Computed maximum gap near the Fermi level, change in volume per atom and distance to the site's neighbours of selected lanthanum-doped crystals

Table contents: maximum gap near the Fermi level, change in volume per atom and distance to the site's neighbours of 8 lanthanum-doped crystals, from PBE calculations performed with VASP.

```
crystal    crystal structure                      defect  max. gap near the Fermi level (eV)  change in volume (%)  mean distance to neighbours (Å)
Sr2ZrHfO6               I4/m  La-doped, cell of 40 atoms                               3.907                 −0.01                            2.661
Sr2ZrSnO6               I4/m  La-doped, cell of 30 atoms                               3.503                  1.62                            2.697
ZrSiC2                  P3m1  La-doped, cell of 32 atoms                               0.506                  2.32                            2.363
Zn3CdO4                P-4m2  La-doped, cell of 32 atoms                               0.457                  2.36                            2.285
Zn2CdO3                 P3m1  La-doped, cell of 24 atoms                               0.396                  2.87                            2.271
CsHgF3      cubic perovskite  La-doped, cell of 35 atoms                               1.030                  3.96                            2.314
Mg3Zn5O8                Imm2  La-doped, cell of 32 atoms                               1.538                  4.75                            2.275
MgZn2O3               Cmc2_1  La-doped, cell of 24 atoms                               1.207                  6.77                            2.270
```

The change in volume per atom ranges from −0.01 % for La-doped Sr2ZrHfO6 to 6.77 % for La-doped MgZn2O3. In most cases the change in volume per atom is smaller where the distance to the site's neighbours is larger. La-doped Sr2ZrSnO6 deviates from this trend: its distance to the site's neighbours (2.697 Å) exceeds that of La-doped Sr2ZrHfO6 (2.661 Å), yet its change in volume per atom (1.62 %) is larger than that of La-doped Sr2ZrHfO6 (−0.01 %).